Table of density of states near the Fermi level and defect formation energy for point defects in crystals that contain scandium

The table below gives the density of states near the Fermi level and defect formation energy of 10 point defects in crystals that contain scandium, calculated with PBEsol in VASP 6.6.1.

<table>
<tr><th>crystal</th><th>crystal structure</th><th>defect</th><th>DOS within 0.4 eV of the Fermi level (states/eV per atom)</th><th>defect formation energy (eV)</th></tr>
<tr><td>NaMg4Sc</td><td>F-43m</td><td>Mg-on-Sc antisite, cell of 24 atoms</td><td>0.72</td><td>-0.4</td></tr>
<tr><td>ScZn</td><td>CsCl type</td><td>Zn vacancy, cell of 31 atoms</td><td>0.93</td><td>0.9</td></tr>
<tr><td>MgSc2Ga2</td><td>P4/mbm</td><td>Mg-on-Sc antisite, cell of 30 atoms</td><td>0.67</td><td>1.0</td></tr>
<tr><td>ScHfFe4</td><td>F-43m</td><td>Sc-on-Fe antisite, cell of 24 atoms</td><td>0.87</td><td>1.6</td></tr>
<tr><td>Sc2BC2</td><td>I4/mmm</td><td>C vacancy, cell of 24 atoms</td><td>0.39</td><td>1.7</td></tr>
<tr><td>ScCuSi</td><td>P-62m</td><td>Cu-on-Sc antisite, cell of 27 atoms</td><td>0.33</td><td>2.6</td></tr>
<tr><td>LaScIr4</td><td>F-43m</td><td>Sc vacancy, cell of 23 atoms</td><td>0.77</td><td>3.0</td></tr>
<tr><td>ScV2BrN2</td><td>P-6m2</td><td>N vacancy, cell of 23 atoms</td><td>0.73</td><td>3.7</td></tr>
<tr><td>Mg2Sc</td><td>P6_3/mmc</td><td>Ar interstitial, cell of 25 atoms</td><td>0.94</td><td>4.5</td></tr>
<tr><td>Sc3ZrN4</td><td>Pm-3m</td><td>Zr vacancy, cell of 31 atoms</td><td>0.07</td><td>6.3</td></tr>
</table>

Across these crystals, the defect formation energy and the density of states near the Fermi level vary without any clear relation to each other. In the table, the Ar interstitial in Mg2Sc has the highest density of states near the Fermi level and the Zr vacancy in Sc3ZrN4 the lowest density of states near the Fermi level, with values of 0.94 states/eV per atom and 0.07 states/eV per atom respectively.

I have treated the defects as neutral, and the energies are stated relative to the pure elements, with which atoms are exchanged.